**Sheets that contain sulfur: mean nearest-neighbour distance, layer spacing and band gap**

For 11 sheets that contain sulfur, we calculated the mean nearest-neighbour distance, layer spacing and band gap with r2SCAN+D3(BJ), running VASP. Here is what came out.

```
crystal	form	mean nearest-neighbour distance (Å)	layer spacing (Å)	band gap (eV)
Bi2Te2S	2 layers	3.015	10.178	0.91
HfTaSe2S2	2 layers	2.524	6.112	0.00
TiSn2Se3S3	3 layers	2.527	6.048	0.19
InSb2S4Cl	2 layers	2.530	5.691	1.85
In4TeSe2S	2 layers	2.629	8.581	1.40
NbW3Se4S4	2 layers	2.451	6.305	0.00
W2SnSe2S4	2 layers	2.462	6.249	0.54
Bi2S3	parallel, S over a deeper S	2.773	9.376	1.14
ZrPtSe2S2	4 layers	2.477	5.890	0.42
TiSnSe2S2	2 layers	2.511	6.053	0.00
ReW2S6	2 layers	2.391	6.141	0.00
```

With a mean nearest-neighbour distance of 2.527 Å for TiSn2Se3S3 and 2.530 Å for InSb2S4Cl, the two are close, yet the band gap is 0.19 eV for TiSn2Se3S3 and 1.85 eV for InSb2S4Cl. As a rough rule here, the larger the mean nearest-neighbour distance, the larger the band gap. Bi2Te2S and InSb2S4Cl go against this. The mean nearest-neighbour distance of Bi2Te2S is larger (3.015 Å versus 2.530 Å), but its band gap, 0.91 eV, is smaller than the 1.85 eV of InSb2S4Cl. For the 7 crystals that contain selenium, the band gap comes to 0.36 eV on average, against 0.97 eV for the remaining ones.